For 16 crystals that contain bromine I calculated band gap and density with PBEsol. The runs were done in the unnamed code, and the results are in the table.

\begin{tabular}{lrrr}
\hline
crystal & structure & band gap (eV) & density (g/cm³) \\
\hline
KBr & zinc blende & 4.33 & 2.02 \\
KBr & I4mm & 4.34 & 2.81 \\
H2CBr2 & C2/c & 4.16 & 3.08 \\
SrBr2 & anatase & 4.64 & 3.28 \\
LiBr & rock salt & 4.98 & 3.64 \\
KMnBr3 & cubic perovskite & 0.60 & 3.82 \\
Cs2IBr & R-3m & 3.92 & 3.85 \\
RbBr & CsCl type & 4.03 & 4.07 \\
BeBr2 & Fm-3m & 0.30 & 4.29 \\
Rb2LiTlBr6 & Fm-3m & 0.58 & 4.53 \\
CsPbBr3 & cubic perovskite & 1.44 & 4.76 \\
RuBr3 & P6\_3/mcm & 0.00 & 5.28 \\
Ce3CoBr3 & Pm-3m & 0.00 & 6.19 \\
TlZnBr3 & cubic perovskite & 0.29 & 6.25 \\
TlBr & Cmcm & 1.86 & 7.35 \\
PbBrF & PbFCl type & 2.49 & 8.11 \\
\hline
\end{tabular}

As density goes up, band gap mostly goes down: entries with a higher density usually show a smaller band gap. The tendency breaks for PbBrF and BeBr2. Although the density of PbBrF (8.11 g/cm³) is higher than that of BeBr2 (4.29 g/cm³), the band gap of PbBrF (2.49 eV) is larger than that of BeBr2 (0.30 eV).